# On the change in volume per atom and distance to the site's neighbours of point defects in crystals that contain zinc

The following table gives calculated values of the change in volume per atom and distance to the site's neighbours for 15 point defects in crystals that contain zinc. All calculations were carried out with PET-OMAD-S in UPET.

| crystal | crystal structure | defect | change in volume (%) | mean distance to neighbours (Å) |
|---|---|---|---|---|
| HgZnTe2 | P6_3mc | 25% P | -10.0 | 2.4471 |
| ZnHg3Te4 | P-43m | 16.7% Al | -0.8 | 2.6910 |
| YZnPt | I4mm | 20% Cu | -0.8 | 3.0989 |
| Zn2Cd3S5 | Cm | Mg-doped, cell of 30 atoms | -0.6 | 2.4372 |
| ZnCdTe2 | P3m1 | Al-doped, cell of 36 atoms | -0.5 | 2.6402 |
| ZnAuP3 | C2/m | 25% Al | 0.2 | 2.6281 |
| ZnSe | wurtzite | As-doped, cell of 36 atoms | 0.2 | 2.3647 |
| LuZnInNi | F-43m | Ga-doped, cell of 32 atoms | 0.4 | 2.8261 |
| NbZn3 | Cu3Au type | Cd-doped, cell of 32 atoms | 1.4 | 2.8009 |
| VZn3 | Cu3Au type | In-doped, cell of 32 atoms | 1.7 | 2.7330 |
| TaZnB4 | Pmmm | Cd-doped, cell of 24 atoms | 2.4 | 2.4897 |
| ZnGeAs2 | I-42d | Bi-doped, cell of 32 atoms | 2.5 | 2.7207 |
| ZnSnP2 | I-42d | 25% Te | 2.9 | 2.8146 |
| LiZnSb | P6_3mc | In-doped, cell of 24 atoms | 3.0 | 2.9180 |
| ZnGeN2 | P3m1 | 25% Bi | 8.6 | 2.2681 |

Of all the crystals listed, ZnGeN2 with 25% Bi had the largest change in volume per atom and HgZnTe2 with 25% P the smallest. No clear relation between the distance to the site's neighbours and the change in volume per atom appeared in this table. Crystals that contain tellurium, of which there were 3, had a mean change in volume per atom of -3.8 %, compared with 1.8 % for all others. The crystals HgZnTe2 with 25% P and Mg-doped Zn2Cd3S5 had nearly the same distance to the site's neighbours, 2.4471 Å and 2.4372 Å, but clearly different values of the change in volume per atom: -10.0 % and -0.6 %.